## Computed distance to the site's neighbours and change in volume per atom: point defects in crystals that contain lithium

Using Quantum ESPRESSO with PBEsol, we computed distance to the site's neighbours and change in volume per atom for 16 point defects in crystals that contain lithium. The values follow.

| crystal | crystal structure | defect | mean distance to neighbours (Å) | change in volume (%) |
|---|---|---|---|---|
| Li2ZrMoO6 | R3 | V-doped, cell of 40 atoms | 1.900 | -1.54 |
| LiMnPO4 | I-4 | Cu-doped, cell of 35 atoms | 2.026 | -1.71 |
| LiNbO2 | Cmcm | 6.25% N, −1% biaxial strain in the (11-20) plane | 2.075 | 0.65 |
| LiNbO3 | R3c | 25% Ru | 2.093 | 0.03 |
| LiTi2O4 | spinel | 12.5% B | 2.145 | 3.75 |
| Li8SnO6 | R-3 | 6.25% Pb | 2.246 | 11.75 |
| LiTiO2 | R-3m | 25% Bi | 2.282 | 14.15 |
| LiBeCuIr | F-43m | 12.5% Ni | 2.370 | -0.60 |
| LiHS | Pmc2_1 | 25% Mn | 2.381 | -5.65 |
| LiFeP | P4/nmm | Sb-doped, cell of 24 atoms | 2.469 | 3.51 |
| LiZnP | half-Heusler | 12.5% Ga | 2.483 | 1.64 |
| LiCl | R-3m | 6.25% S, +1% biaxial strain in the (111) plane | 2.550 | -0.92 |
| LiScTaS4 | P2/m | 6.25% Cl | 2.725 | 1.32 |
| LiPd7 | Fm-3m | Mg-doped, cell of 32 atoms | 2.749 | 0.72 |
| Li2CdAu | Heusler | 12.5% Hg | 2.764 | 1.00 |
| BaLiP | P-62m | 11.1% Se | 3.205 | 0.01 |

With 3.205 Å, BaLiP with 11.1% Se tops the table in distance to the site's neighbours. At the bottom is V-doped Li2ZrMoO6, with 1.900 Å. The distance to the site's neighbours and the change in volume per atom show no clear relation in this table. Mean distance to the site's neighbours: 2.110 Å for the 7 crystals that contain oxygen, 2.633 Å for the others.